Band gap and surface energy in a set of films that contain tellurium

The following table contains calculated values: the band gap and surface energy of 13 films that contain tellurium, obtained with r2SCAN in the unnamed plane-wave code.

\begin{tabular}{lrrrr}
\hline
crystal & crystal structure & film & band gap (eV) & surface energy (J/m²) \\
\hline
Cu3SbTe4(100) & I-42m & 12.1 Å & 0.0 & 0.463 \\
InMo3Te3(0001) & P6\_3/m & 4.6 Å & 0.0 & 0.806 \\
RhTe2(11-20) & CdI2 type & 9.8 Å & 0.0 & 0.835 \\
Al2CuAgTe4(100) & I-42m & 15.2 Å & 0.9 & 0.784 \\
CdTe(10-10) & P3\_121 & 17.0 Å & 1.0 & 0.463 \\
Sc2TeS2(010) & Immm & 12.6 Å & 1.4 & 0.422 \\
Hg5Te2S3(11-20) & R3m & 4.4 Å & 1.6 & 0.095 \\
Ga2In2Te5S(010) & Cm & 8.3 Å & 1.6 & 0.258 \\
CdHgTeS(11-20) & R3m & 4.5 Å & 1.9 & 0.158 \\
ZnCd2Te3(100) & Imm2 & 6.7 Å & 2.0 & 0.295 \\
MgTe(11-20) & NiAs type & 12.5 Å & 2.1 & 0.328 \\
Zn4BeTe2Se3(100) & Imm2 & 8.1 Å & 2.2 & 0.338 \\
Zn5Te4Se(11-20) & R3m & 4.2 Å & 2.9 & 0.253 \\
\hline
\end{tabular}

On the whole, the crystals with the larger band gap are those with the lower surface energy. Compare Zn4BeTe2Se3(100) with Hg5Te2S3(11-20). The band gap is larger for Zn4BeTe2Se3(100) (2.2 eV, against 1.6 eV), while the surface energy of Zn4BeTe2Se3(100) is higher (0.338 J/m², against 0.095 J/m²). Of the crystals in the table, 4 contain sulfur. Their mean surface energy is 0.233 J/m², and that of the others 0.507 J/m². Of the crystals listed, RhTe2(11-20) has the highest surface energy, 0.835 J/m², and Hg5Te2S3(11-20) the lowest, 0.095 J/m².